# Density and mean nearest-neighbour distance of crystals of space group R-3m

Table of density and mean nearest-neighbour distance for 17 crystals of space group R-3m. The calculations were done in UPET with PET-OMAD-S. Mean atomic mass is worked out from the formula, not computed in the runs.

<table>
<tr><th>crystal</th><th>density (g/cm³)</th><th>mean atomic mass (u)</th><th>mean nearest-neighbour distance (Å)</th></tr>
<tr><td>SrLi4P2</td><td>2.43</td><td>25</td><td>2.58</td></tr>
<tr><td>HfNb</td><td>11.46</td><td>136</td><td>2.98</td></tr>
<tr><td>ZrSn3S8</td><td>4.24</td><td>59</td><td>2.57</td></tr>
<tr><td>Rb3La2P3</td><td>2.96</td><td>78</td><td>3.06</td></tr>
<tr><td>CuSn</td><td>8.30</td><td>91</td><td>2.72</td></tr>
<tr><td>TaVC2</td><td>10.75</td><td>64</td><td>2.13</td></tr>
<tr><td>Ta5W2C7</td><td>14.97</td><td>97</td><td>2.19</td></tr>
<tr><td>LuAgO2</td><td>8.53</td><td>79</td><td>2.07</td></tr>
<tr><td>MgS2</td><td>2.42</td><td>29</td><td>2.25</td></tr>
<tr><td>HfTiSi2</td><td>6.83</td><td>71</td><td>2.55</td></tr>
<tr><td>TlBi</td><td>11.49</td><td>207</td><td>3.46</td></tr>
<tr><td>ZrHfS4</td><td>6.00</td><td>66</td><td>2.54</td></tr>
<tr><td>LiMoO2</td><td>6.37</td><td>34</td><td>2.06</td></tr>
<tr><td>ZnCdSe2</td><td>6.88</td><td>84</td><td>2.69</td></tr>
<tr><td>Y2C</td><td>4.72</td><td>63</td><td>2.45</td></tr>
<tr><td>Ba2PI</td><td>4.60</td><td>108</td><td>3.29</td></tr>
<tr><td>Hf2AgN3</td><td>10.52</td><td>84</td><td>2.12</td></tr>
</table>

Mean atomic mass and density tend to go up together here: where the mean atomic mass is higher, the density is mostly higher as well. Ba2PI and TaVC2 don't fit this. The mean atomic mass of Ba2PI is higher (108 u vs. 64 u), but its density of 4.60 g/cm³ is lower than the 10.75 g/cm³ of TaVC2. Ba2PI ends up less dense than TaVC2 even with heavier atoms. This is down to volume per atom, which is 39.01 Å³ for Ba2PI and 9.88 Å³ for TaVC2. With mean atomic mass values of 64 u and 63 u, TaVC2 and Y2C are almost level, yet their densities differ clearly (10.75 g/cm³ against 4.72 g/cm³). Splitting the table: the 3 crystals that contain phosphorus average 3.33 g/cm³ in density, the rest 8.11 g/cm³.